In this example, the unnamed code and r2SCAN were used to calculate the density of states near the Fermi level and maximum atomic spin moment for 9 point defects in crystals that contain cobalt, and the results are collected in the table below. Before these calculations, the crystal structures had been relaxed with PBEsol.

```
crystal      crystal structure                                             defect  DOS within 0.4 eV of the Fermi level (states/eV per atom)  max. spin moment of an atom (μB)
Fe2CoNi2                I4/mmm                         Ga-doped, cell of 25 atoms                                                      0.780                               2.8
Fe2Co3Ni2Pt               Pmmm                                             25% Mn                                                      0.686                               3.5
TaCo3Ni3Mo                Amm2                Co-on-Mo antisite, cell of 32 atoms                                                      0.681                               2.1
TaCo2Ir                 P4/mmm                Co-on-Ta antisite, cell of 32 atoms                                                      0.663                               2.2
VCo2Sn                 Heusler                         Bi-doped, cell of 32 atoms                                                      0.582                               1.2
MnGaCo2                Heusler                Ga-on-Co antisite, cell of 32 atoms                                                      0.552                               2.9
MnCoSb6                   C2/m         Sb vacancy (site 1 of 4), cell of 31 atoms                                                      0.337                               3.7
CoNi3Si4                    Pm  Co-on-Si antisite (site 1 of 4), cell of 32 atoms                                                      0.321                               1.9
ZnCoO2                   P-4m2                   O interstitial, cell of 33 atoms                                                      0.209                               2.3
```

A quick scan shows that the maximum atomic spin moment ranges from 1.2 μB for Bi-doped VCo2Sn up to 3.7 μB for the Sb vacancy in MnCoSb6. Comparing density of states near the Fermi level and maximum atomic spin moment in this table, no clear relation between the two appears. Two crystals, Fe2Co3Ni2Pt with 25% Mn and the Co-on-Mo antisite in TaCo3Ni3Mo, have nearly equal density of states near the Fermi level (0.686 states/eV per atom, 0.681 states/eV per atom). Their maximum atomic spin moment, on the other hand, is clearly different: 3.5 μB compared with 2.1 μB.